This table gives the onset of strong absorption and extinction coefficient at 193 nm of 10 crystals of four elements. The values come from r2SCAN (shifted to the DD-RSH-CAM gap) calculations run in VASP 6.6.1. The column with the mean atomic mass comes from the formula alone.

```
crystal     structure  onset of absorption above 10 per μm (eV)  mean atomic mass (u)  extinction coefficient at 193 nm
Mg2SiSnAs4        I-4                                     2.387                 61.89                              2.41
Li2TaBiO6          R3                                     4.316                 49.98                              0.56
TaNbAl2O8          P2                                     6.364                 37.98                              0.21
TaNbIn2O8          P2                                     6.405                 52.62                              0.16
Sc2TaNbO8          P2                                     6.572                 40.98                              0.04
BaHfSb2O8       P-3m1                                     6.939                 57.28                              0.04
Li8GeSnO8        Amm2                                     7.436                 20.83                              0.00
BaHfN2O8        P-3m1                                     8.275                 39.32                              0.00
BaHfAs2O8       P-3m1                                     8.972                 49.47                              0.00
BaHfP2O8        P-3m1                                     9.210                 42.15                              0.00
```

The extinction coefficient at 193 nm mostly falls as the onset of strong absorption rises. Crystals with a higher onset of strong absorption usually show a lower extinction coefficient at 193 nm. Calculations of this kind do not show whether all of these crystals can be made. Some of them exist only on paper.